This table gives calculated values of the change in volume per atom, substitution energy and distance to the site's neighbours for 19 point defects in crystals that contain zirconium. The calculations used PET-OMat-S and were carried out in UPET 0.3.1.

| crystal | crystal structure | defect | change in volume (%) | substitution energy (eV) | mean distance to neighbours (Å) |
|---|---|---|---|---|---|
| ZrOs2 | P6_3/mmc | Hf-doped, cell of 36 atoms | -0.1 | -0.02 | 3.098 |
| Cs2ZrI6 | Fm-3m | Sb-doped, cell of 36 atoms | 1.1 | 3.45 | 3.025 |
| ZrPdAs | P-62m | Hf-doped, cell of 27 atoms | -0.2 | 0.39 | 2.956 |
| ZrSi2 | Cmcm | Hf-doped, cell of 30 atoms | -0.3 | 0.27 | 2.810 |
| Zr2CS | P6_3/mmc | Se-doped, cell of 32 atoms | 0.9 | 0.77 | 2.743 |
| ZrHfTi2Si8 | Cm | As-doped, cell of 24 atoms | 1.0 | 0.48 | 2.599 |
| Zr2CrB2 | P4/mbm | V-doped, cell of 30 atoms | -2.4 | 0.29 | 2.528 |
| ZrTa2C3 | P-3m1 | B-doped, cell of 36 atoms | 0.5 | 0.53 | 2.319 |
| ZrTaC2 | P-3m1 | Hf-doped, cell of 36 atoms | -0.2 | -0.21 | 2.313 |
| Zr5Al2C3 | R-3m | N-doped, cell of 30 atoms | -0.5 | -1.86 | 2.310 |
| ZrHfC2 | P4/mmm | Ti-doped, cell of 32 atoms | -1.3 | 0.45 | 2.280 |
| ZrC | rock salt | W-doped, cell of 32 atoms | -1.7 | 1.64 | 2.252 |
| ZrTiN2 | Amm2 | Hf-doped, cell of 24 atoms | 1.3 | -0.22 | 2.239 |
| ZrTiO4 | P2/c | Hf-doped, cell of 24 atoms | -0.3 | -0.25 | 2.232 |
| ZrTi2N3 | I4/mmm | V-doped, cell of 30 atoms | -0.4 | 1.55 | 2.191 |
| ZrO2 | P4_2/nmc | Hf-doped, cell of 24 atoms | -0.3 | -0.27 | 2.061 |
| ZrTi3O8 | C222 | Nb-doped, cell of 36 atoms | 1.4 | 1.45 | 2.017 |
| Zr3HfO8 | Amm2 | Ti-doped, cell of 24 atoms | -2.3 | 1.44 | 1.883 |
| ZrTiH2 | Pmmm | Mn-doped, cell of 32 atoms | -0.9 | 1.03 | 1.810 |

The highest substitution energy in the table belongs to Sb-doped Cs2ZrI6, with 3.45 eV. The lowest substitution energy is that of N-doped Zr5Al2C3, with -1.86 eV. No evident connection between the substitution energy and the distance to the site's neighbours can be discerned in these data. The defect energies apply to neutral defects and are referenced to atoms exchanged with the pure elements.